**Elastic constants C11 computed for crystals that contain silicon**

Table 1 gives calculated values of elastic constants C11 for 12 crystals that contain silicon. The calculations used PBEsol and were run in GPAW 26.7.0. The mean atomic mass requires no calculation beyond the formula of each crystal.

| crystal | structure | C11 (GPa) | mean atomic mass (u) |
|---|---|---|---|
| BaSiO3 | cubic perovskite | 292.3 | 42.7 |
| Be2SiGeP4 | I-4 | 159.8 | 30.3 |
| SiSn | P-3m1 | 73.0 | 73.4 |
| CaIn2Si2 | P4mm | 78.7 | 65.2 |
| ZrIrSi3 | I4mm | 187.3 | 73.5 |
| NbSi2 | P6_222 | 371.9 | 49.7 |
| SiO2 | P3_221 | 73.7 | 20.0 |
| SiGe | R-3m | 164.1 | 50.4 |
| SrSi2 | P4_132 | 84.2 | 47.9 |
| SiSe2 | P3_221 | 37.3 | 62.0 |
| SiSnC2 | P3m1 | 332.1 | 42.7 |
| NbSiBi | P4/nmm | 226.7 | 110.0 |

Knowing the elastic constant C11 of a crystal in this table says little about its mean atomic mass. The elastic constant C11 ranges from 37.3 GPa for SiSe2 to 371.9 GPa for NbSi2.